Calculations with PBE+U in SIESTA 5.4.2 provide the effective electron mass and minimum direct gap of the 16 crystals that contain titanium compiled below. The crystal structures had been relaxed beforehand with PBEsol. The column for mean atomic mass is derived from the formula and does not depend on the calculations.

| crystal | electron mass (mₑ) | minimum direct gap (eV) | mean atomic mass (u) |
|---|---|---|---|
| ZrTiSn2O6 (P4/mmm) | 0.23 | 1.60 | 47 |
| Mg4TiSnO8 (F-43m) | 0.34 | 3.05 | 28 |
| Sr2TiGeO6 (Fm-3m) | 0.49 | 3.03 | 39 |
| SrCaTi2O6 (P4/mmm) | 0.62 | 2.67 | 32 |
| Ba2HfTiO6 (P4/mmm) | 0.63 | 2.66 | 60 |
| Sr2HfTiO6 (P4/m) | 0.65 | 3.08 | 50 |
| TiSiSn2O8 (P3m1) | 0.69 | 2.90 | 37 |
| BaSrTi2O6 (Amm2) | 0.72 | 2.74 | 42 |
| BaCaTi2O6 (Amm2) | 0.78 | 2.91 | 37 |
| Sr2HfTiO6 (I4/m) | 0.78 | 3.06 | 50 |
| BaSrTi2O6 (R3m) | 0.88 | 2.51 | 42 |
| Ti2N2O (Cmc2_1) | 0.90 | 2.34 | 28 |
| HfTi3S8 (Cm) | 0.94 | 0.85 | 48 |
| BaTi2SnO6 (Amm2) | 0.96 | 2.33 | 45 |
| TiO2 (Pbca) | 1.51 | 2.78 | 27 |
| ZrTiO4 (Pc) | 1.75 | 3.26 | 34 |

No clear relation between effective electron mass and mean atomic mass is apparent in this table. With almost equal effective electron mass, 0.62 mₑ for SrCaTi2O6 and 0.63 mₑ for Ba2HfTiO6, the two crystals still differ markedly in mean atomic mass, at 32 u and 60 u.